Point defects in crystals that contain silicon: defect formation energy and outward shift of the neighbours

The table below lists defect formation energy and outward shift of the neighbours for 10 point defects in crystals that contain silicon. All values were calculated with PET-MAD-S 1.6 in UPET 0.3.1.

| crystal | crystal structure | defect | defect formation energy (eV) | mean outward shift of neighbours (Å) |
|---|---|---|---|---|
| Si14GeSn | P-42m | Si vacancy (site 3 of 5), cell of 31 atoms | 3.21 | 0.855 |
| HfPtSi2 | Pmn2_1 | Si-on-Pt antisite, cell of 32 atoms | 2.69 | 0.032 |
| Ge2SiN4 | Imma | Ge-on-Si antisite, cell of 28 atoms | 2.60 | 0.065 |
| WSiC2 | P3m1 | W vacancy (site 2 of 2), cell of 31 atoms | 2.48 | 0.088 |
| Si3GeSn2C4 | P3m1 | C vacancy (next to 3 Si and 1 Sn), cell of 39 atoms | 1.94 | -0.014 |
| Si4Ge3Sn3 | R3m | Ge vacancy (next to 1 Ge and 3 Sn), cell of 29 atoms | 1.57 | -0.399 |
| Si7C | P-4m2 | C vacancy, cell of 31 atoms | 1.01 | 0.014 |
| ZrPtSi2 | Pmc2_1 | Pt-on-Zr antisite, cell of 32 atoms | 0.13 | -0.067 |
| SiGe2C | P-4m2 | Ge-on-Si antisite, cell of 32 atoms | 0.10 | 0.030 |
| SiGe7 | C2/m | Si-on-Ge antisite (site 5 of 5), cell of 32 atoms | -0.01 | -0.043 |

Crystals with a larger outward shift of the neighbours mostly have a higher defect formation energy as well. An exception: the Ge-on-Si antisite in SiGe2C has a larger outward shift of the neighbours than the Ge vacancy in Si4Ge3Sn3 (0.030 Å, -0.399 Å), but a lower defect formation energy (0.10 eV, 1.57 eV). The defect formation energy of the Si vacancy in Si14GeSn is the highest in the set (3.21 eV). The defect formation energy of the Si-on-Ge antisite in SiGe7 is the lowest (-0.01 eV).

Each defect is neutral. Its energy counts atoms as exchanged with the pure elements.